**Crystals with the rock-salt structure that contain oxygen and their elastic constant C12, lattice parameter a and Poisson's ratio**

The table lists 9 crystals with the rock-salt structure that contain oxygen. For each one it gives the elastic constant C12, lattice parameter a and Poisson's ratio. All values were calculated with PBEsol in VASP.

```
crystal  C12 (GPa)  a (Å)  Poisson's ratio
BeO          209.5   3.62            0.232
CuO          184.2   4.18            0.406
MgO           91.7   4.21            0.187
YO            60.5   4.76            0.259
HgO          133.7   4.85            0.464
CeO           66.7   4.91            0.277
EuO           49.3   4.96            0.239
SnO           75.2   5.04            0.395
BaO           49.2   5.53            0.293
```

The elastic constant C12 is highest for BeO (209.5 GPa) and lowest for BaO (49.2 GPa). Compare the elastic constant C12 and lattice parameter a columns. Mostly, where the elastic constant C12 is higher, the lattice parameter a is smaller. Not all crystals follow it. SnO has a higher elastic constant C12 than YO, 75.2 GPa versus 60.5 GPa. Its lattice parameter a, however, is larger: 5.04 Å versus 4.76 Å.